For each of 20 films with (110) faces, the electron affinity, band gap and ionisation energy were calculated with HSE06@PBE using GPAW 26.7.0 and are given in the table below. Structures: relaxed in advance with PBEsol, not with the method used for these values.

| crystal | crystal structure | film | electron affinity (eV) | band gap (eV) | ionisation energy (eV) |
|---|---|---|---|---|---|
| Rb4HCl3(110) | P4/mmm | 12.9 Å | 0.79 | 3.870 | 4.7 |
| SrF2(110) | fluorite | 6.1 Å | 0.83 | 7.231 | 8.1 |
| NaCl(110) | rock salt | 7.9 Å | 1.70 | 5.645 | 7.3 |
| LiI(110) | rock salt | 8.4 Å | 1.84 | 4.610 | 6.5 |
| Y2Si2O7(110) | C2/m | 5.4 Å | 2.01 | 5.449 | 7.5 |
| TlBr(110) | rock salt | 4.6 Å | 2.07 | 4.206 | 6.3 |
| MgSiN2(110) | I-42d | 11.4 Å | 2.24 | 4.004 | 6.2 |
| MgO(110) | – | 7 Å, Mg at the surface | 2.43 | 3.506 | 5.9 |
| K3Sb(110) | Fm-3m | 8.9 Å | 2.49 | 0.635 | 3.1 |
| MgZnO2(110) | P4/mmm | 8.5 Å | 2.88 | 2.983 | 5.9 |
| GaP(110) | zinc blende | 3.8 Å | 3.47 | 2.562 | 6.0 |
| Ta2O5(110) | Cmmm | 11.1 Å | 3.49 | 4.235 | 7.7 |
| In2AsP(110) | – | 8 Å, As at the surface | 3.56 | 1.712 | 5.3 |
| TaBO4(110) | I4_1/amd | 13.2 Å | 3.92 | 5.345 | 9.3 |
| GaAs(110) | – | 10 Å, As at the surface | 3.94 | 1.369 | 5.3 |
| AlSb(110) | zinc blende | 13.1 Å | 3.97 | 1.163 | 5.1 |
| Ga2AsP(110) | I-42d | 13.7 Å | 4.03 | 1.451 | 5.5 |
| CdSe(110) | zinc blende | 12.9 Å | 4.31 | 1.914 | 6.2 |
| BPC2(110) | – | 11 Å, B at the surface | 4.37 | 0.806 | 5.2 |
| SnO2(110) | I4_1/amd | 5.7 Å | 4.99 | 3.596 | 8.6 |

The extremes of ionisation energy are 9.3 eV for TaBO4(110) and 3.1 eV for K3Sb(110). As a rule, the ionisation energy is higher for the crystals whose band gap is larger. Compare Rb4HCl3(110) and Ga2AsP(110). The band gap is 3.870 eV for Rb4HCl3(110) and 1.451 eV for Ga2AsP(110), and the ionisation energy is 4.7 eV for Rb4HCl3(110) and 5.5 eV for Ga2AsP(110). The crystal with the larger band gap thus has the lower ionisation energy, against the tendency.